### A look at density of states near the Fermi level, band gap and mean nearest-neighbour distance in films with (11-20) faces

None of the numbers below were measured. The density of states near the Fermi level, band gap and mean nearest-neighbour distance of these 14 films with (11-20) faces were calculated with PBEsol in Quantum ESPRESSO.

```json
[
  {"crystal": "ZnPbPN(11-20)", "crystal structure": "P3m1", "film": "7.5 Å", "DOS within 0.2 eV of the Fermi level (states/eV per atom)": 0.171, "band gap (eV)": 0.00, "mean nearest-neighbour distance (Å)": 2.11},
  {"crystal": "Sc5Al2B14(11-20)", "crystal structure": "–", "film": "11 Å, Al at the surface", "DOS within 0.2 eV of the Fermi level (states/eV per atom)": 0.264, "band gap (eV)": 0.00, "mean nearest-neighbour distance (Å)": 1.98},
  {"crystal": "ZrHfCN(11-20)", "crystal structure": "R3m", "film": "9.7 Å", "DOS within 0.2 eV of the Fermi level (states/eV per atom)": 0.380, "band gap (eV)": 0.00, "mean nearest-neighbour distance (Å)": 2.19},
  {"crystal": "MoP(11-20)", "crystal structure": "WC type", "film": "4.8 Å", "DOS within 0.2 eV of the Fermi level (states/eV per atom)": 0.409, "band gap (eV)": 0.00, "mean nearest-neighbour distance (Å)": 2.39},
  {"crystal": "MoB2(11-20)", "crystal structure": "P6/mmm", "film": "10.6 Å", "DOS within 0.2 eV of the Fermi level (states/eV per atom)": 0.503, "band gap (eV)": 0.00, "mean nearest-neighbour distance (Å)": 1.94},
  {"crystal": "HfMoN2(11-20)", "crystal structure": "P-6m2", "film": "7.3 Å", "DOS within 0.2 eV of the Fermi level (states/eV per atom)": 0.545, "band gap (eV)": 0.00, "mean nearest-neighbour distance (Å)": 2.10},
  {"crystal": "TaC(11-20)", "crystal structure": "WC type", "film": "4.5 Å", "DOS within 0.2 eV of the Fermi level (states/eV per atom)": 0.549, "band gap (eV)": 0.00, "mean nearest-neighbour distance (Å)": 2.10},
  {"crystal": "ZrHfN2(11-20)", "crystal structure": "P-6m2", "film": "6.3 Å", "DOS within 0.2 eV of the Fermi level (states/eV per atom)": 0.584, "band gap (eV)": 0.00, "mean nearest-neighbour distance (Å)": 2.13},
  {"crystal": "HfWN2(11-20)", "crystal structure": "P-6m2", "film": "5.8 Å", "DOS within 0.2 eV of the Fermi level (states/eV per atom)": 0.618, "band gap (eV)": 0.00, "mean nearest-neighbour distance (Å)": 2.08},
  {"crystal": "CoNiSbAs(11-20)", "crystal structure": "P3m1", "film": "5.6 Å", "DOS within 0.2 eV of the Fermi level (states/eV per atom)": 0.625, "band gap (eV)": 0.00, "mean nearest-neighbour distance (Å)": 2.34},
  {"crystal": "Ti2Co2NiSi4(11-20)", "crystal structure": "P3m1", "film": "3.7 Å", "DOS within 0.2 eV of the Fermi level (states/eV per atom)": 0.661, "band gap (eV)": 0.00, "mean nearest-neighbour distance (Å)": 2.21},
  {"crystal": "ZrNbCN(11-20)", "crystal structure": "P3m1", "film": "4.7 Å", "DOS within 0.2 eV of the Fermi level (states/eV per atom)": 0.744, "band gap (eV)": 0.00, "mean nearest-neighbour distance (Å)": 2.06},
  {"crystal": "Nb4C3(11-20)", "crystal structure": "R3m", "film": "6.2 Å", "DOS within 0.2 eV of the Fermi level (states/eV per atom)": 0.762, "band gap (eV)": 0.00, "mean nearest-neighbour distance (Å)": 2.07},
  {"crystal": "NiPd(11-20)", "crystal structure": "R-3m", "film": "6.6 Å", "DOS within 0.2 eV of the Fermi level (states/eV per atom)": 1.615, "band gap (eV)": 0.00, "mean nearest-neighbour distance (Å)": 2.48}
]
```

In this table, mean nearest-neighbour distance and density of states near the Fermi level show no clear connection. Of all the crystals here, NiPd(11-20) has the largest mean nearest-neighbour distance (2.48 Å) and MoB2(11-20) the smallest (1.94 Å).